### Table of outward shift of the neighbours and density of states near the Fermi level: point defects in crystals that contain tantalum

This table covers 12 point defects in crystals that contain tantalum. Their outward shift of the neighbours and density of states near the Fermi level come from PBEsol calculations run in VASP.

| crystal | crystal structure | defect | mean outward shift of neighbours (Å) | DOS within 0.4 eV of the Fermi level (states/eV per atom) |
|---|---|---|---|---|
| TiTaSi4 | Amm2 | Ta vacancy, cell of 29 atoms | -0.12 | 0.31 |
| Ti3TaSi4 | Pmmm | Ti vacancy (site 1 of 3), cell of 31 atoms | -0.07 | 0.61 |
| TaNb3O8 | Cmmm | O vacancy (site 2 of 3), cell of 23 atoms | -0.05 | 0.29 |
| TaNb3AsP3 | Pmm2 | Nb vacancy (next to 6 P), cell of 31 atoms | -0.04 | 0.42 |
| TaWMo2N4 | P2/m | Ta vacancy, cell of 31 atoms | 0.00 | 0.42 |
| Ta3Nb2CN4 | P3m1 | N-on-C antisite, cell of 40 atoms | 0.00 | 0.27 |
| TiTaNbN3 | P-6 | Ta-on-Ti antisite, cell of 36 atoms | 0.01 | 0.21 |
| Ta2NbWC4 | P3m1 | W vacancy, cell of 31 atoms | 0.03 | 0.27 |
| TaNbC2 | P2/m | C vacancy (site 3 of 4), cell of 23 atoms | 0.05 | 0.35 |
| HfTaC2 | R-3m | C vacancy (next to 6 Hf), cell of 31 atoms | 0.06 | 0.27 |
| TaNbCo6 | Fm-3m | Ta-on-Co antisite, cell of 32 atoms | 0.07 | 1.00 |
| Cs2TaBr6 | Fm-3m | Ta vacancy, cell of 35 atoms | 0.41 | 0.54 |

The highest density of states near the Fermi level in the table belongs to the Ta-on-Co antisite in TaNbCo6, at 1.00 states/eV per atom, and the lowest to the Ta-on-Ti antisite in TiTaNbN3, at 0.21 states/eV per atom. No clear link between the density of states near the Fermi level and the outward shift of the neighbours appears in these data.